# Properties of crystals that contain tin: mean nearest-neighbour distance and longitudinal speed of sound

Calculations with MACE-MPA-0 in MACE 0.3.16 supplied the mean nearest-neighbour distance and longitudinal speed of sound shown below for 9 crystals that contain tin.

\begin{tabular}{lrrr}
\hline
crystal & structure & mean nearest-neighbour distance (Å) & longitudinal speed of sound (km/s) \\
\hline
BaZr2SnO6 & Pmm2 & 2.188 & 6.072 \\
BaCaSn2O6 & Fm-3m & 2.235 & 6.525 \\
Ti3SnC & Pm-3m & 2.283 & 6.134 \\
Si2Ge2SnPb & Cm & 2.493 & 3.802 \\
MnNi6Sn & P4/mmm & 2.530 & 5.702 \\
CoNi3Sn4 & P2/m & 2.590 & 4.437 \\
NiCuPd4Sn2 & Pmmm & 2.728 & 4.407 \\
Nb6SnPb & Pm-3 & 2.737 & 4.810 \\
La8Sn5Pb & I-4 & 3.270 & 3.178 \\
\hline
\end{tabular}

At one end of the range stands BaCaSn2O6, with a longitudinal speed of sound of 6.525 km/s. At the other stands La8Sn5Pb, with 3.178 km/s. A higher longitudinal speed of sound generally goes with a smaller mean nearest-neighbour distance in this table, with some exceptions. The tendency does not hold for Nb6SnPb and Si2Ge2SnPb. With a longitudinal speed of sound of 4.810 km/s, Nb6SnPb exceeds Si2Ge2SnPb (3.802 km/s), while its mean nearest-neighbour distance of 2.737 Å is larger than the 2.493 Å of Si2Ge2SnPb. Crystals that contain lead, 3 in number, show a mean longitudinal speed of sound of 3.930 km/s, compared with 5.546 km/s for the rest.